For 11 films with (110) faces, the table lists the electron affinity, minimum direct gap, mean nearest-neighbour distance and ionisation energy as computed with optB88-vdW. I ran all calculations in CP2K.

| crystal | crystal structure | film | electron affinity (eV) | minimum direct gap (eV) | mean nearest-neighbour distance (Å) | ionisation energy (eV) |
|---|---|---|---|---|---|---|
| PtI2(110) | P2_1/c | 10.3 Å | 5.080 | 0.479 | 2.66 | 5.56 |
| SnS(110) | Pnma | 7.6 Å | 4.046 | 1.219 | 2.61 | 5.21 |
| ZnSnAs2(110) | I-42d | 6.2 Å | 4.654 | 0.512 | 2.55 | 4.93 |
| BaSrF4(110) | – | 8 Å, Ba at the surface | 0.966 | 5.163 | 2.51 | 6.10 |
| SrPbF4(110) | – | 8 Å, Pb at the surface | 1.846 | 5.193 | 2.46 | 6.30 |
| SrF2(110) | – | 8 Å, Sr at the surface | 1.173 | 5.590 | 2.45 | 6.76 |
| SrCaF4(110) | – | 8 Å, Ca at the surface | 1.464 | 5.659 | 2.35 | 7.12 |
| SnS2(110) | Pa-3 | 4.5 Å | 4.581 | 1.626 | 2.34 | 6.15 |
| CdO(110) | zinc blende | 7.3 Å | 5.317 | 0.634 | 2.16 | 5.95 |
| Ta2O5(110) | Cmmm | 7.4 Å | 4.114 | 3.211 | 1.87 | 6.93 |
| YIrC2(110) | Amm2 | 8.5 Å | 3.655 | 0.357 | 1.81 | 3.93 |

I find no clear relation between the mean nearest-neighbour distance and the ionisation energy in this set.